Results for crystals of three elements: volume per atom and formation energy

Below are calculated values of the volume per atom and formation energy for 12 crystals of three elements. The method is WC, and the program is SIESTA 5.4.2. The mean atomic mass follows directly from the formula. No calculation is needed for it.

```
crystal   structure  volume per atom (Å³)  formation energy (eV/atom)  mean atomic mass (u)
NbVC2          R-3m                 9.996                     −0.5721                 41.97
TiMoN2     P6_3/mmc                 9.720                     −1.3827                 42.96
Zn3CdO4       P-43m                12.793                     −1.4026                 46.57
CuAsS2         P3m1                18.106                     −0.2223                 50.65
NbWO5          Amm2                13.556                     −2.4351                 50.96
LuScO3         P3m1                11.743                     −3.6504                 53.58
Y2Be3As4      P-6m2                21.209                     −0.5004                 56.06
WMoSe6         P4mm                32.994                      0.2136                 94.20
Hf6CN5        P-3m1                11.598                     −2.0058                 96.08
CuSbTe2        R-3m                24.912                      0.0355                110.13
ScIn3Pt2        R3m                21.674                     −0.6368                129.93
SrSnPb2      P4/mmm                30.000                     −0.4570                155.18
```

The mean atomic mass and the volume per atom tend to rise together. Where the mean atomic mass is higher, the volume per atom is mostly larger too. Hf6CN5 does not fit the pattern when set beside CuAsS2. Its mean atomic mass is higher (96.08 u against 50.65 u). Its volume per atom is smaller (11.598 Å³ against 18.106 Å³). The same holds for ScIn3Pt2 and WMoSe6. The mean atomic mass of ScIn3Pt2 is 129.93 u, and that of WMoSe6 is 94.20 u. So ScIn3Pt2 has the higher mean atomic mass. But the volume per atom of ScIn3Pt2 is smaller, with 21.674 Å³ against 32.994 Å³. The volume per atom of WMoSe6 is 32.994 Å³, the largest in the table. The volume per atom of TiMoN2 is 9.720 Å³, the smallest.